## Table of mean nearest-neighbour distance and density of states near the Fermi level for films that contain tellurium

This table lists the mean nearest-neighbour distance and density of states near the Fermi level of 6 films that contain tellurium. All values were calculated with PBEsol in GPAW.

```json
[
  {"crystal": "ZnCuTe2(11-20)", "crystal structure": "P3m1", "film": "4.1 Å", "mean nearest-neighbour distance (Å)": 2.4638, "DOS within 0.2 eV of the Fermi level (states/eV per atom)": 0.48},
  {"crystal": "PtTeSe(11-20)", "crystal structure": "P3m1", "film": "7.8 Å", "mean nearest-neighbour distance (Å)": 2.5112, "DOS within 0.2 eV of the Fermi level (states/eV per atom)": 0.66},
  {"crystal": "ZrWTe8(110)", "crystal structure": "P422", "film": "9.1 Å", "mean nearest-neighbour distance (Å)": 2.7985, "DOS within 0.2 eV of the Fermi level (states/eV per atom)": 0.42},
  {"crystal": "GaSnTe2(110)", "crystal structure": "P4/mmm", "film": "12.2 Å", "mean nearest-neighbour distance (Å)": 2.9329, "DOS within 0.2 eV of the Fermi level (states/eV per atom)": 0.44},
  {"crystal": "GaIn4Te5(100)", "crystal structure": "C2/m", "film": "18.6 Å", "mean nearest-neighbour distance (Å)": 2.9539, "DOS within 0.2 eV of the Fermi level (states/eV per atom)": 0.42},
  {"crystal": "InTe(001)", "crystal structure": "rock salt", "film": "12.3 Å", "mean nearest-neighbour distance (Å)": 3.0077, "DOS within 0.2 eV of the Fermi level (states/eV per atom)": 0.40}
]
```

PtTeSe(11-20) has the highest density of states near the Fermi level in the table, at 0.66 states/eV per atom. InTe(001) has the lowest density of states near the Fermi level, at 0.40 states/eV per atom. Compare the mean nearest-neighbour distance with the density of states near the Fermi level. On the whole, a larger mean nearest-neighbour distance comes with a lower density of states near the Fermi level. PtTeSe(11-20) and ZnCuTe2(11-20) break the pattern. PtTeSe(11-20) has the larger mean nearest-neighbour distance, at 2.5112 Å against 2.4638 Å. Its density of states near the Fermi level, 0.66 states/eV per atom, is higher than the 0.48 states/eV per atom of ZnCuTe2(11-20).